### Crystals of four elements: density, effective electron mass and maximum zone-centre phonon frequency without LO shift

For 6 crystals of four elements, the density, effective electron mass and maximum zone-centre phonon frequency without LO shift were calculated with HSE06+D3(BJ) using the unnamed plane-wave code. The results are collected in the following table.

```json
[
  {"crystal": "PH13C16O2", "structure": "P-1", "density (g/cm³)": 1.46, "electron mass (mₑ)": 2.18, "max. phonon at Γ, no LO shift (cm⁻¹)": 3264.3},
  {"crystal": "H4C4NO", "structure": "C2/c", "density (g/cm³)": 1.47, "electron mass (mₑ)": 2.35, "max. phonon at Γ, no LO shift (cm⁻¹)": 3329.5},
  {"crystal": "H4C9N2O", "structure": "C2/m", "density (g/cm³)": 1.66, "electron mass (mₑ)": 1.36, "max. phonon at Γ, no LO shift (cm⁻¹)": 3217.4},
  {"crystal": "As2TeH4C", "structure": "P2_1/c", "density (g/cm³)": 3.36, "electron mass (mₑ)": 0.87, "max. phonon at Γ, no LO shift (cm⁻¹)": 2212.1},
  {"crystal": "GaInSeS2", "structure": "Cmc2_1", "density (g/cm³)": 4.85, "electron mass (mₑ)": 0.20, "max. phonon at Γ, no LO shift (cm⁻¹)": 400.5},
  {"crystal": "La2SeCl2F2", "structure": "R-3m", "density (g/cm³)": 5.08, "electron mass (mₑ)": 0.57, "max. phonon at Γ, no LO shift (cm⁻¹)": 330.9}
]
```

As a rule, though not without exceptions, a higher maximum zone-centre phonon frequency without LO shift is accompanied by a lower density. The trend does not hold for all pairs. The maximum zone-centre phonon frequency without LO shift of H4C4NO is higher than that of PH13C16O2 (3329.5 cm⁻¹ against 3264.3 cm⁻¹), but its density is higher (1.47 g/cm³ against 1.46 g/cm³). Taken as a group, the 3 crystals that contain oxygen have a mean maximum zone-centre phonon frequency without LO shift of 3270.4 cm⁻¹, against 981.2 cm⁻¹ for the rest of the table.